Crystals of space group P-62m that contain boron: elastic constant C12, elastic constant C33 and lattice parameter a

Below you'll find elastic constant C12, elastic constant C33 and lattice parameter a for 7 crystals of space group P-62m that contain boron. These are calculated values (PET-OMat-S, run in UPET).

| crystal | C12 (GPa) | C33 (GPa) | a (Å) |
|---|---|---|---|
| Zr6Sn2B | 65.4 | 161.61 | 7.64 |
| Hf6Sn2B | 61.1 | 156.66 | 7.62 |
| Ta6Si2B | 147.6 | 312.63 | 6.93 |
| Ti12Si4BC | 82.0 | 222.31 | 6.76 |
| NbRuB | 153.9 | 288.25 | 6.33 |
| TiCrB | 129.9 | 303.89 | 6.05 |
| NbCoB | 141.7 | 361.28 | 5.89 |

Crystals with a higher elastic constant C33 mostly have a higher elastic constant C12 as well, though not in every case. NbCoB doesn't fit that tendency. Its elastic constant C33 is higher than that of NbRuB (361.28 GPa against 288.25 GPa), yet its elastic constant C12 is lower (141.7 GPa against 153.9 GPa).